Below are minimum direct gap and effective electron mass for 13 crystals that contain bismuth. These are calculated values, obtained with r2SCAN in VASP 6.6.1.

\begin{tabular}{lrr}
\hline
crystal & minimum direct gap (eV) & electron mass (mₑ) \\
\hline
K3Na3Bi2 (P-6m2) & 0.36 & 0.1 \\
Ba2Ca2BiAsS (I4mm) & 0.80 & 0.3 \\
Ag3Bi2SbS6 (P-3m1) & 1.01 & 0.2 \\
NaBiTe2 (Fdd2) & 1.21 & 0.2 \\
MgInBiH6 (P3m1) & 1.22 & 0.5 \\
LiBiTe2 (R-3m) & 1.46 & 0.2 \\
Ca8Bi3AsO2 (Amm2) & 1.60 & 0.3 \\
AgAu3Bi4O8 (Imm2) & 1.85 & 0.4 \\
YBi2ClO4 (P4/mmm) & 2.11 & 0.3 \\
LuSc2BiO6 (P4/mmm) & 2.21 & 0.5 \\
LaBiO3 (P-3m1) & 2.95 & 0.9 \\
Bi2O3 (R-3c) & 3.04 & 0.7 \\
K2AgBiCl6 (Fm-3m) & 3.16 & 0.4 \\
\hline
\end{tabular}

In most cases, the crystal with the larger minimum direct gap also has the larger effective electron mass. Compare YBi2ClO4 with MgInBiH6. The minimum direct gap is 2.11 eV for YBi2ClO4 and 1.22 eV for MgInBiH6. The effective electron mass is 0.3 mₑ for YBi2ClO4 and 0.5 mₑ for MgInBiH6, so YBi2ClO4 has the smaller effective electron mass despite its larger minimum direct gap. K2AgBiCl6 and K3Na3Bi2 mark the two ends of the minimum direct gap range. The value is 3.16 eV for K2AgBiCl6 and 0.36 eV for K3Na3Bi2.